### Shear modulus, mean nearest-neighbour distance and Poisson's ratio of crystals that contain zinc

Below are 6 crystals that contain zinc. We calculated their shear modulus, mean nearest-neighbour distance and Poisson's ratio with PBE, using VASP 6.6.1.

```
crystal,shear modulus (GPa),mean nearest-neighbour distance (Å),Poisson's ratio
Mg4ZnSe5 (C2/m),39.48,2.7232,0.2396
MgHf2ZnO6 (R3),83.75,2.0351,0.2807
ZnNi2Re (Pmmm),75.52,2.5558,0.3309
YZnAlPd (F-43m),14.15,2.8750,0.4275
MgZn3Te2S2 (P3m1),23.09,2.4971,0.3007
ZnCd3Te3Se (R3m),15.38,2.7184,0.3274
```

Crystals with a higher shear modulus tend to have a smaller mean nearest-neighbour distance. Not all crystals follow it. Mg4ZnSe5 has a higher shear modulus than MgZn3Te2S2, 39.48 GPa versus 23.09 GPa. Its mean nearest-neighbour distance, however, is larger: 2.7232 Å versus 2.4971 Å. YZnAlPd has the largest mean nearest-neighbour distance in the table, with 2.8750 Å. MgHf2ZnO6 has the smallest mean nearest-neighbour distance, with 2.0351 Å.